**Results for crystals of space group Cmcm: minimum direct gaps**

Listed below are 17 crystals of space group Cmcm together with their minimum direct gaps. These values were obtained from HSE06@PBE calculations in GPAW 26.7.0. The geometries were taken from an earlier relaxation with PBE. The mean atomic mass is included for reference. It is determined by the formula, not by the calculations.

```
crystal   minimum direct gap (eV)  mean atomic mass (u)
AlF3                        9.815                 20.99
CaLiF3                      8.782                 20.80
LiZnF3                      6.917                 25.86
Y2HfO5                      5.965                 54.54
CsNaCl2                     5.941                 56.70
MgSeO4                      4.965                 27.88
Lu3NbO7                     4.854                 66.35
Y3NbO7                      4.827                 42.87
NaHO                        4.580                 13.33
AlCl3                       4.445                 33.33
CsAu2Cl3                    2.886                105.53
RbAuSe                      2.789                120.47
Ta3N5                       2.625                 76.61
CsAu2Br3                    2.377                127.76
CsAu2I3                     2.371                151.26
RbAu2Br3                    2.326                119.85
Li2AgSb                     0.577                 60.88
```

Of the crystals in the table, AlF3 has the largest minimum direct gap, at 9.815 eV, and Li2AgSb has the smallest, at 0.577 eV. In general, crystals with a larger minimum direct gap have a lower mean atomic mass, although the relation is not strict. One exception is Y2HfO5, compared with NaHO. Although the minimum direct gap of Y2HfO5 is larger (5.965 eV against 4.580 eV), its mean atomic mass (54.54 u) is higher than that of NaHO (13.33 u). A second exception is given by RbAuSe and Li2AgSb. Of the two, the larger minimum direct gap belongs to RbAuSe (2.789 eV, against 0.577 eV for Li2AgSb), while its mean atomic mass of 120.47 u is nonetheless higher than the 60.88 u of Li2AgSb. Substituting one element by its heavier group neighbours lowers the minimum direct gap step by step (CsAu2Cl3 2.886 eV, CsAu2Br3 2.377 eV, CsAu2I3 2.371 eV).